Crystals of space group Cm, with minimum direct gaps

Given below are minimum direct gaps of 6 crystals of space group Cm, as calculated with PBEsol using PySCF. The mean atomic mass is not a calculated result. It follows from the formula.

```
crystal,minimum direct gap (eV),mean atomic mass (u)
Ga2SiGeO7,2.65,32.01
In2SiGeO7,2.43,40.21
Al2SiGeO7,3.60,24.24
SiGe,0.74,50.36
Ge2TeS,0.38,76.23
GaAlP2,1.46,39.66
```

A tendency is seen: as the mean atomic mass rises, the minimum direct gap mostly falls. The trend is not followed by In2SiGeO7 and GaAlP2. The mean atomic mass of In2SiGeO7 is higher (40.21 u, against 39.66 u for GaAlP2), while the minimum direct gap of In2SiGeO7, at 2.43 eV, is larger than the 1.46 eV of GaAlP2. Averaged over the 3 crystals that contain oxygen, the minimum direct gap is 2.89 eV. Over the remaining crystals it is 0.86 eV. For the series Al2SiGeO7 3.60 eV, Ga2SiGeO7 2.65 eV, In2SiGeO7 2.43 eV, one element is replaced by the next heavier member of its group each time. The minimum direct gap falls at every step. The largest minimum direct gap is found for Al2SiGeO7 (3.60 eV), the smallest for Ge2TeS (0.38 eV). Calculations like these leave open whether all of the crystals can be made. Some of them are only known on paper.